Calculated surface energy and mean nearest-neighbour distance of films with (0001) faces

Listed below are the surface energy and mean nearest-neighbour distance of 12 films with (0001) faces. All values were calculated with PET-MAD-S 1.6+D3(BJ) in UPET.

\begin{tabular}{lrrrr}
\hline
crystal & crystal structure & film & surface energy (J/m²) & mean nearest-neighbour distance (Å) \\
\hline
B6P(0001) & R-3m & 7.9 Å & 3.39 & 1.72 \\
Si3N4(0001) & P6\_3/m & 4.4 Å & 3.34 & 1.66 \\
Ge3N4(0001) & P6\_3/m & 4.7 Å & 2.49 & 1.78 \\
WSi2(0001) & P6\_222 & 8.8 Å & 2.33 & 2.51 \\
Al2O3(0001) & R-3c & 8.7 Å & 2.13 & 1.79 \\
Rh2O3(0001) & R-3c & 6.9 Å & 1.97 & 1.96 \\
MoSn2(0001) & P6\_222 & 4.9 Å & 1.55 & 2.80 \\
AlGaO3(0001) & R-3 & 8.8 Å & 1.47 & 1.85 \\
Ga2O3(0001) & R-3c & 6.7 Å & 1.37 & 1.86 \\
Sc2O3(0001) & P-3m1 & 5.5 Å & 0.88 & 2.11 \\
LuF3(0001) & P-3c1 & 10.3 Å & 0.77 & 2.23 \\
In2S3(0001) & R-3c & 11.6 Å & 0.34 & 2.55 \\
\hline
\end{tabular}

A higher surface energy mostly goes with a smaller mean nearest-neighbour distance. One exception is WSi2(0001), whose surface energy (2.33 J/m²) is higher than that of AlGaO3(0001) (1.47 J/m²) while its mean nearest-neighbour distance (2.51 Å) is larger than that of AlGaO3(0001) (1.85 Å). In the table, the largest mean nearest-neighbour distance belongs to MoSn2(0001) (2.80 Å) and the smallest mean nearest-neighbour distance to Si3N4(0001) (1.66 Å).